## Computed Poisson's ratio, mean nearest-neighbour distance, bulk modulus and Young's modulus for crystals that contain bismuth

Here we collect Poisson's ratio, mean nearest-neighbour distance, bulk modulus and Young's modulus of 10 crystals that contain bismuth, each value calculated with PBE+D3(BJ) using the unnamed code.

| crystal | Poisson's ratio | mean nearest-neighbour distance (Å) | bulk modulus (GPa) | Young's modulus (GPa) |
|---|---|---|---|---|
| BiSbN2F2 (C2/c) | 0.26 | 2.1023 | 66.58 | 94.51 |
| PdBi2 (I4/mmm) | 0.36 | 2.9674 | 70.81 | 61.11 |
| Bi4TeSe5 (R3m) | 0.25 | 2.9405 | 40.40 | 60.69 |
| NaBiSe2 (R-3m) | 0.25 | 2.9564 | 40.09 | 60.50 |
| BiSbTe3 (P2_1/m) | 0.23 | 3.0343 | 36.81 | 58.56 |
| ScBiTe3 (R3m) | 0.24 | 2.9480 | 36.91 | 57.51 |
| Bi4Te5Se (R3m) | 0.25 | 3.0620 | 38.12 | 57.51 |
| BiSbS3 (P2_1/m) | 0.24 | 2.6659 | 32.82 | 52.16 |
| LaBiI2O2 (P4mm) | 0.24 | 2.7199 | 33.00 | 51.78 |
| BiAsF10 (P4/m) | 0.22 | 1.8898 | 16.93 | 28.71 |

The bulk modulus and the Young's modulus tend to rise together here: a higher bulk modulus usually comes with a higher Young's modulus. Not every pair follows the pattern. For Bi4Te5Se and BiSbTe3, the bulk moduli are 38.12 GPa and 36.81 GPa, so Bi4Te5Se has the higher bulk modulus, yet the Young's moduli are 57.51 GPa and 58.56 GPa, and the Young's modulus of Bi4Te5Se is the lower one. The bulk modulus is highest for PdBi2 (70.81 GPa) and lowest for BiAsF10 (16.93 GPa).